**Work function and surface energy of films with (001) faces**

The work function and surface energy of 17 films with (001) faces were calculated with PBE in CP2K, and the results are collected in the following table.

```
crystal         crystal structure    film  work function (eV)  surface energy (J/m²)
BaSn(001)                    Cmcm   9.5 Å               2.949                  0.504
Al9Ir2(001)                P2_1/c  13.1 Å               4.492                  1.693
CoPtSi2(001)                 P2_1  14.1 Å               5.030                  1.015
WSi2(001)                  I4/mmm   7.9 Å               4.570                  2.466
Pd2Pt(001)                 I4/mmm  17.8 Å               5.034                  1.560
TiN(001)                rock salt  12.6 Å               2.994                  1.232
VB(001)                      Cmcm   8.9 Å               4.010                  3.931
IrO2(001)                  rutile   9.5 Å               4.980                  2.429
BaPtGe(001)                 P2_13  10.3 Å               2.954                  0.866
SnSb(001)               rock salt   6.2 Å               4.675                  0.147
Ni3Sn2Sb2(001)               C2/m  15.5 Å               4.206                  0.614
IrTe2(001)                   Pa-3   6.5 Å               4.593                  0.517
VPt2(001)                    Immm  12.6 Å               5.224                  2.290
BaPtAs(001)                 P2_13  10.2 Å               3.131                  0.633
V2WGe6(001)                  C222  13.3 Å               4.343                  1.296
Ta3Si4Ge2(001)               C222  20.0 Å               4.445                  2.408
RhRu(001)                    C2/m   9.2 Å               4.437                  2.614
```

In this set of crystals, knowing the surface energy tells us little about the work function. Of all the crystals in the table, VB(001) has the highest surface energy, 3.931 J/m², and SnSb(001) the lowest, 0.147 J/m². For the 3 crystals that contain tin, the surface energy averages 0.422 J/m², whereas the remaining crystals have a mean of 1.782 J/m².